We calculated the maximum atomic spin moment and distance to the site's neighbours of 10 point defects in crystals that contain oxygen with HSE06, using the unnamed plane-wave code, and collected the results in the table.

| crystal | crystal structure | defect | max. spin moment of an atom (μB) | mean distance to neighbours (Å) |
|---|---|---|---|---|
| GeO2 | P3_121 | 16.7% Ni | 2.182 | 1.78 |
| Ta2O5 | Cmmm | 25% Sn | 0.756 | 2.05 |
| HfO2 | P4_2/nmc | 12.5% Co | 3.313 | 1.83 |
| Al4CO4 | Cmc2_1 | 3.12% Pb | 0.303 | 2.25 |
| BaNi2As2O8 | R-3 | Ir-doped, cell of 52 atoms | 1.756 | 1.84 |
| HfPbO3 | R3c | Al-doped, cell of 30 atoms | 0.181 | 2.01 |
| La2O3 | P-3m1 | Cd-doped, cell of 45 atoms | 0.227 | 2.66 |
| BaAl2O4 | P6_322 | 25% Pb | 0.217 | 2.17 |
| VO2 | P4_2/mnm | 12.5% Co | 0.858 | 1.90 |
| La3NbO7 | Pnma | Sr-doped, cell of 44 atoms | 0.477 | 2.56 |

There is a clear tendency in the table. Crystals whose distance to the site's neighbours is larger usually have a maximum atomic spin moment that is smaller. An exception is Sr-doped La3NbO7: its distance to the site's neighbours is larger than that of Al-doped HfPbO3 (2.56 Å against 2.01 Å), yet its maximum atomic spin moment is larger (0.477 μB against 0.181 μB). Cd-doped La2O3 has the largest distance to the site's neighbours, 2.66 Å, and GeO2 with 16.7% Ni the smallest, 1.78 Å.